Below are 12 films that contain iridium. The density of states near the Fermi level and mean nearest-neighbour distance shown for them are PBE results from VASP 6.6.1.

```
crystal         crystal structure                     film  DOS within 0.2 eV of the Fermi level (states/eV per atom)  mean nearest-neighbour distance (Å)
HfIrSi2(100)               Pmn2_1                    8.1 Å                                                      0.443                               2.4980
LaIrSi3(100)                 I4mm                    8.6 Å                                                      0.457                               2.5335
LaNiIrAs2(100)             P4/nmm                    8.7 Å                                                      0.650                               2.5238
Ir5Se2O8(100)                   –  11 Å, Se at the surface                                                      0.702                               2.0292
CoIrSiGe(001)                P2_1                    9.6 Å                                                      0.757                               2.3390
NbIr3(111)                      –   9 Å, Ir at the surface                                                      0.825                               2.6667
IrW(001)                     Pmma                    4.9 Å                                                      0.962                               2.6761
Ir2Ru5(110)                     –   9 Å, Ir at the surface                                                      1.342                               2.6317
IrRu(10-11)                  R-3m                    9.4 Å                                                      1.346                               2.6258
NiIr(110)                  P4/mmm                    7.5 Å                                                      1.758                               2.5498
CoIrRu2(100)               I4/mmm                    5.6 Å                                                      1.780                               2.5659
Pt2Ir(001)                   Immm                   16.7 Å                                                      1.786                               2.7141
```

Pt2Ir(001) has the largest mean nearest-neighbour distance here, 2.7141 Å. Ir5Se2O8(100) has the smallest, 2.0292 Å. Now compare the density of states near the Fermi level with the mean nearest-neighbour distance. Crystals whose density of states near the Fermi level is higher mostly have a larger mean nearest-neighbour distance too. This is a tendency, not a strict rule.

Compare NiIr(110) with NbIr3(111). The density of states near the Fermi level is 1.758 states/eV per atom for NiIr(110) and 0.825 states/eV per atom for NbIr3(111). The mean nearest-neighbour distance is 2.5498 Å for NiIr(110) and 2.6667 Å for NbIr3(111). So here the trend breaks, since the mean nearest-neighbour distance of NiIr(110) is smaller. CoIrRu2(100) and IrW(001) are another case. Compare the density of states near the Fermi level first: 1.780 states/eV per atom for CoIrRu2(100) and 0.962 states/eV per atom for IrW(001). So CoIrRu2(100) has the higher density of states near the Fermi level. Now the mean nearest-neighbour distance: 2.5659 Å for CoIrRu2(100) and 2.6761 Å for IrW(001). So the mean nearest-neighbour distance of CoIrRu2(100) is smaller, which goes against the tendency.